# Results for crystals of space group I-4: calculated band gap, volume per atom and density

The table below lists the band gap, volume per atom and density of 14 crystals of space group I-4, calculated with PBEsol in Quantum ESPRESSO. The column for mean atomic mass is derived from the chemical formulae rather than from the calculations. With PBEsol, calculated band gaps tend to fall below the measured values. Calculations of this type leave open whether all of these crystals can be made. Several of them exist only on paper.

| crystal | band gap (eV) | mean atomic mass (u) | volume per atom (Å³) | density (g/cm³) |
|---|---|---|---|---|
| BeSe4S | 0.000 | 59.5 | 20.94 | 4.72 |
| GaCd2AgO4 | 0.000 | 58.3 | 14.77 | 6.55 |
| LiIn2AuSe4 | 0.288 | 93.7 | 26.35 | 5.90 |
| Ag2HgI4 | 1.080 | 132.0 | 35.71 | 6.14 |
| ZrSnS4 | 1.351 | 56.4 | 27.87 | 3.36 |
| AlGaIn2P4 | 1.420 | 56.3 | 22.59 | 4.14 |
| ZrTiS4 | 1.524 | 44.6 | 26.35 | 2.81 |
| NaLiGa2Te4 | 1.607 | 85.0 | 31.64 | 4.46 |
| YAl2InN4 | 1.799 | 39.2 | 13.18 | 4.94 |
| YAlGa2N4 | 2.017 | 38.9 | 12.55 | 5.15 |
| ZrHf2TiO8 | 3.450 | 52.0 | 10.80 | 7.99 |
| BaCaZrHfO6 | 3.930 | 54.3 | 13.65 | 6.61 |
| Zr2HfSiO8 | 4.163 | 43.1 | 10.56 | 6.78 |
| SrCaTaGaO6 | 4.301 | 47.4 | 11.83 | 6.66 |

The mean band gap is 3.848 eV for the 3 entries that contain hafnium and 1.399 eV for all other entries. On the whole, a higher mean atomic mass is accompanied by a smaller band gap. One departure from the trend concerns SrCaTaGaO6 and YAlGa2N4. With 47.4 u against 38.9 u, SrCaTaGaO6 has the higher mean atomic mass, but its band gap (4.301 eV) is larger than that of YAlGa2N4 (2.017 eV).